This table gives calculated values, not measured ones: the density and mean nearest-neighbour distance of 15 crystals of space group Pmma that contain nitrogen, obtained with MACE-MPA-0 in MACE 0.3.16. The formula alone fixes the mean atomic mass, so this column is not a calculated result.

```json
[
  {"crystal": "LuHfNO2", "density (g/cm³)": 9.9, "mean atomic mass (u)": 79.89, "mean nearest-neighbour distance (Å)": 2.07},
  {"crystal": "TaNbN2", "density (g/cm³)": 11.6, "mean atomic mass (u)": 75.47, "mean nearest-neighbour distance (Å)": 2.22},
  {"crystal": "ZrHfN2", "density (g/cm³)": 10.3, "mean atomic mass (u)": 74.43, "mean nearest-neighbour distance (Å)": 2.28},
  {"crystal": "LaHfNO2", "density (g/cm³)": 8.6, "mean atomic mass (u)": 72.68, "mean nearest-neighbour distance (Å)": 2.15},
  {"crystal": "AlHgNO", "density (g/cm³)": 6.6, "mean atomic mass (u)": 64.39, "mean nearest-neighbour distance (Å)": 1.87},
  {"crystal": "YHfNO2", "density (g/cm³)": 7.6, "mean atomic mass (u)": 62.68, "mean nearest-neighbour distance (Å)": 2.10},
  {"crystal": "LuZrNO2", "density (g/cm³)": 7.3, "mean atomic mass (u)": 62.44, "mean nearest-neighbour distance (Å)": 2.09},
  {"crystal": "LaZrNO2", "density (g/cm³)": 6.3, "mean atomic mass (u)": 55.23, "mean nearest-neighbour distance (Å)": 2.15},
  {"crystal": "LaGeNO2", "density (g/cm³)": 7.1, "mean atomic mass (u)": 51.51, "mean nearest-neighbour distance (Å)": 2.07},
  {"crystal": "Mn2Fe2N", "density (g/cm³)": 7.5, "mean atomic mass (u)": 47.11, "mean nearest-neighbour distance (Å)": 2.01},
  {"crystal": "LaTiNO2", "density (g/cm³)": 6.2, "mean atomic mass (u)": 46.56, "mean nearest-neighbour distance (Å)": 2.09},
  {"crystal": "YZrNO2", "density (g/cm³)": 5.3, "mean atomic mass (u)": 45.23, "mean nearest-neighbour distance (Å)": 2.11},
  {"crystal": "VMoN2", "density (g/cm³)": 7.7, "mean atomic mass (u)": 43.73, "mean nearest-neighbour distance (Å)": 2.12},
  {"crystal": "TiMoN2", "density (g/cm³)": 7.2, "mean atomic mass (u)": 42.96, "mean nearest-neighbour distance (Å)": 2.15},
  {"crystal": "AlMoN2", "density (g/cm³)": 6.5, "mean atomic mass (u)": 37.74, "mean nearest-neighbour distance (Å)": 2.07}
]
```

Where the mean atomic mass is higher, the density is mostly higher too. AlHgNO departs from this tendency: its mean atomic mass is higher than that of VMoN2 (64.39 u against 43.73 u), yet its density is lower (6.6 g/cm³ against 7.7 g/cm³). AlHgNO is less dense than VMoN2 even though its atoms are heavier on average. They occupy more space (16.09 Å³ per atom against 9.47 Å³), and that explains the result. Another exception involves LaZrNO2 and TiMoN2. The mean atomic mass of LaZrNO2 is higher than that of TiMoN2, at 55.23 u versus 42.96 u, but its density of 6.3 g/cm³ is lower than the 7.2 g/cm³ of TiMoN2. The atoms of LaZrNO2 are heavier on average, yet LaZrNO2 is less dense than TiMoN2. They take up more room, 14.67 Å³ per atom against 9.96 Å³, and since density is the mean atomic mass divided by the volume per atom, this accounts for the difference. Among the 4 crystals that contain hafnium, the mean density is 9.1 g/cm³, against 7.2 g/cm³ for all other entries. Of all entries, TaNbN2 reaches the highest density (11.6 g/cm³), while YZrNO2 shows the lowest (5.3 g/cm³).